Table of mean nearest-neighbour distance, minimum direct gap and minimum optical phonon frequency for crystals of space group P3m1

This table gives calculated values of the mean nearest-neighbour distance, minimum direct gap and minimum optical phonon frequency for 10 crystals of space group P3m1. The calculations were carried out with PBE+D3(BJ) in VASP 6.6.1.

| crystal | mean nearest-neighbour distance (Å) | minimum direct gap (eV) | min. optical phonon at Γ (cm⁻¹) |
|---|---|---|---|
| GaAlAs2 | 2.45 | 0.77 | 61 |
| TiPBr | 2.48 | 1.20 | 119 |
| ZnCdSe2 | 2.51 | 0.71 | 35 |
| Zn2IN | 2.15 | 0.22 | 61 |
| ZrTiS4 | 2.49 | 0.41 | 20 |
| AgSbBr4 | 2.77 | 1.14 | 22 |
| Ga3InTeSe3 | 2.55 | 0.35 | 17 |
| ScGaO3 | 1.93 | 1.73 | 97 |
| AlGaSbAs | 2.51 | 0.28 | 46 |
| MgZnO2 | 1.98 | 1.78 | 129 |

- In this set, MgZnO2 stands at the top in minimum optical phonon frequency, with 129 cm⁻¹, and Ga3InTeSe3 at the bottom, with 17 cm⁻¹.
- The mean nearest-neighbour distance and the minimum optical phonon frequency tend to move in opposite directions: most crystals with a larger mean nearest-neighbour distance have a lower minimum optical phonon frequency.
- The comparison of TiPBr with Zn2IN runs against this pattern. Although TiPBr has a larger mean nearest-neighbour distance (2.48 Å versus 2.15 Å), its minimum optical phonon frequency of 119 cm⁻¹ is higher than that of Zn2IN (61 cm⁻¹).
- A similar mean nearest-neighbour distance does not guarantee a similar minimum optical phonon frequency. For TiPBr the two values are 2.48 Å and 119 cm⁻¹, and for ZnCdSe2 they are 2.51 Å and 35 cm⁻¹.